## Table of volume per atom and density for crystals of space group P6_3/mmc

Here we collect the volume per atom and density of 14 crystals of space group P6_3/mmc. The values come from calculations with PBE, run in the unnamed plane-wave code. The mean atomic mass is set by the formula of each crystal. The calculations do not affect it.

```
crystal  volume per atom (Å³)  density (g/cm³)  mean atomic mass (u)
Fe2Pt                   13.57            12.51                   102
In3Cl                   28.70             5.50                    95
Ga2Tl                   23.92             7.96                   115
Ta                      18.79            15.99                   181
NaSr2                   49.50             2.22                    66
AuBiO3                  14.76            10.21                    91
Ga3Tl                   22.92             7.49                   103
SiF5                    19.27             1.77                    21
TlRuS3                  22.27             5.99                    80
Mo3Sb                   16.83            10.10                   102
CdP3                    28.24             3.02                    51
MnO                     11.13             5.29                    35
Si2Ge3                  19.26             4.73                    55
LiNbSe2                 18.35             5.83                    64
```

In this table, the density of Ta is the highest, at 15.99 g/cm³. That of SiF5 is the lowest, at 1.77 g/cm³. Crystals with a higher mean atomic mass mostly have a higher density as well. An exception is NaSr2. Its mean atomic mass of 66 u is higher than the 35 u of MnO. Its density of 2.22 g/cm³ is lower than the 5.29 g/cm³ of MnO. The volume per atom of NaSr2 is 49.50 Å³, against 11.13 Å³ for MnO. This explains why NaSr2 is the less dense of the two, even with its heavier atoms.